# Computed net spin moment per atom and band gap for a set of crystals that contain gadolinium

For 10 crystals that contain gadolinium, the net spin moment per atom and band gap were calculated with r2SCAN in the unnamed plane-wave code. The values are given below. Geometries: relaxed earlier with PBE. The column of mean atomic mass was obtained from the formula alone.

| crystal | structure | mean atomic mass (u) | net moment per atom (μB) | band gap (eV) |
|---|---|---|---|---|
| GdMgHgPt | F-43m | 144 | 1.819 | 0.00 |
| GdTlTeSe | R3m | 142 | 1.750 | 1.08 |
| GdYAs2 | R-3m | 99 | 1.750 | 0.00 |
| GdPdRuSi2 | I-4m2 | 84 | 1.448 | 0.00 |
| GdScSi2 | Amm2 | 65 | 1.865 | 0.00 |
| NaGdO2 | I4_1/amd | 53 | 1.750 | 3.92 |
| GdScO3 | P-3m1 | 50 | 1.400 | 3.78 |
| GdGa3O6 | R3 | 46 | 0.700 | 3.08 |
| GdSc2InO6 | P-3m1 | 46 | 0.700 | 2.52 |
| GdVO4 | I4_1/amd | 45 | 1.167 | 3.24 |

The 5 crystals that contain oxygen have a mean band gap of 3.31 eV, the others one of 0.22 eV. Crystals with a larger band gap mostly have a lower mean atomic mass. GdTlTeSe and GdScSi2 run against this. GdTlTeSe has the larger band gap (1.08 eV against 0.00 eV), but its mean atomic mass, 142 u, is higher than the 65 u of GdScSi2.